### Computed Young's modulus, lattice parameter a and Poisson's ratio of selected crystals with the rock-salt structure

We computed the Young's modulus, lattice parameter a and Poisson's ratio of 11 crystals with the rock-salt structure with rSCAN in VASP 6.6.1. The values are listed below.

```
crystal  Young's modulus (GPa)  a (Å)  Poisson's ratio
BaTe                     45.00   7.09           0.2510
BaS                      66.29   6.44           0.2509
PbS                      83.84   5.95           0.2680
BaO                      96.84   5.54           0.2897
ZrAs                    174.21   5.45           0.2695
CdO                     144.14   4.72           0.3398
ZrN                     402.18   4.58           0.2476
HfN                     433.02   4.51           0.2543
TiN                     495.33   4.23           0.2352
MgO                     330.94   4.19           0.1810
VN                      451.37   4.10           0.2809
```

The largest lattice parameter a in the table belongs to BaTe, with 7.09 Å, and the smallest lattice parameter a to VN, with 4.10 Å. Looking down the table, one sees that the lattice parameter a mostly runs opposite to the Young's modulus: crystals with a higher Young's modulus usually have a smaller lattice parameter a.

HfN is an exception to this trend: its Young's modulus is higher than that of MgO (433.02 GPa against 330.94 GPa), yet its lattice parameter a is larger (4.51 Å against 4.19 Å). The lattice parameter a goes up at some steps and down at others in the series TiN 4.23 Å, ZrN 4.58 Å, HfN 4.51 Å, in which one element moves down its group while the rest stays the same.